A table of point defects in crystals that contain magnesium: maximum shift of a host atom and outward shift of the neighbours

What follows is a set of 10 point defects in crystals that contain magnesium, with the maximum shift of a host atom and outward shift of the neighbours of each worked out by calculation with PET-OMat-S in UPET.

```
crystal    crystal structure                                                                        defect  max. shift of a host atom (Å)  mean outward shift of neighbours (Å)
MgCr2O4               spinel                                           Mg-on-Cr antisite, cell of 28 atoms                           0.08                                 0.056
Mg2AlIN2               I-4m2                                                   N vacancy, cell of 29 atoms                           0.22                                 0.070
MgPd3             Cu3Au type                                                  Pd vacancy, cell of 31 atoms                           0.05                                −0.035
Mg4InSb                 R-3m                                           Mg-on-In antisite, cell of 24 atoms                           0.03                                −0.006
Mg4SiSnO8               P2/m                             Si-on-Mg antisite (6-fold site), cell of 28 atoms                           0.53                                 0.057
MgZnSe2                 P3m1                                    Zn vacancy (site 1 of 3), cell of 35 atoms                           0.20                                 0.011
MgZn5O6                 P3m1                                    Zn vacancy (site 3 of 5), cell of 35 atoms                           0.41                                 0.292
MgCuSi                 P-62m                   Cu-on-Si antisite (next to 6 Cu and 3 Mg), cell of 27 atoms                           0.11                                 0.009
Mg2SiO4               spinel                                                  Si vacancy, cell of 27 atoms                           0.72                                 0.681
NaMgAs                P4/nmm  Mg-on-Na antisite, −2.4% biaxial strain in the (001) plane, cell of 24 atoms                           0.09                                −0.018
```

- The maximum shift of a host atom spans the range from 0.03 Å for the Mg-on-In antisite in Mg4InSb to 0.72 Å for the Si vacancy in Mg2SiO4.
- On the whole, crystals with a larger maximum shift of a host atom also have a larger outward shift of the neighbours, though the rule is not strict.
- The trend is not without exceptions. The maximum shift of a host atom of the Cu-on-Si antisite in MgCuSi is larger than that of the Mg-on-Cr antisite in MgCr2O4, 0.11 Å compared with 0.08 Å, but the outward shift of the neighbours of the Cu-on-Si antisite in MgCuSi is smaller: 0.009 Å against 0.056 Å.
- If the table is split in two, the 4 crystals that contain oxygen average 0.43 Å in maximum shift of a host atom, while the remaining ones average 0.12 Å.